Molybdenum vacancies in crystals that contain molybdenum and their calculated maximum shift of a host atom and outward shift of the neighbours

The table lists the maximum shift of a host atom and outward shift of the neighbours of 9 molybdenum vacancies in crystals that contain molybdenum. All values were calculated with PET-OMat-S in UPET 0.3.1.

```json
[
  {"crystal": "GaMo4S8", "crystal structure": "F-43m", "defect": "Mo vacancy, cell of 25 atoms", "max. shift of a host atom (Å)": 0.163, "mean outward shift of neighbours (Å)": -0.017},
  {"crystal": "WMo7", "crystal structure": "Im-3m", "defect": "Mo vacancy (next to 8 Mo), cell of 31 atoms", "max. shift of a host atom (Å)": 0.023, "mean outward shift of neighbours (Å)": -0.017},
  {"crystal": "MoSiGe", "crystal structure": "I4mm", "defect": "Mo vacancy, cell of 26 atoms", "max. shift of a host atom (Å)": 0.115, "mean outward shift of neighbours (Å)": -0.006},
  {"crystal": "Mo3Si", "crystal structure": "Pm-3n", "defect": "Mo vacancy, cell of 31 atoms", "max. shift of a host atom (Å)": 0.142, "mean outward shift of neighbours (Å)": -0.029},
  {"crystal": "Ba2CaMoO6", "crystal structure": "I4/m", "defect": "Mo vacancy, cell of 39 atoms", "max. shift of a host atom (Å)": 0.186, "mean outward shift of neighbours (Å)": 0.117},
  {"crystal": "HfMo2", "crystal structure": "cubic Laves", "defect": "Mo vacancy, cell of 23 atoms", "max. shift of a host atom (Å)": 0.069, "mean outward shift of neighbours (Å)": -0.069},
  {"crystal": "AlMo4P2C", "crystal structure": "P-3m1", "defect": "Mo vacancy (next to 3 P), cell of 31 atoms", "max. shift of a host atom (Å)": 0.182, "mean outward shift of neighbours (Å)": -0.177},
  {"crystal": "MoB2", "crystal structure": "P6_3/mmc", "defect": "Mo vacancy, cell of 47 atoms", "max. shift of a host atom (Å)": 0.080, "mean outward shift of neighbours (Å)": -0.036},
  {"crystal": "Al5Mo", "crystal structure": "P6_322", "defect": "Mo vacancy, cell of 47 atoms", "max. shift of a host atom (Å)": 0.058, "mean outward shift of neighbours (Å)": 0.005}
]
```

No clear link between the maximum shift of a host atom and the outward shift of the neighbours appears in this table.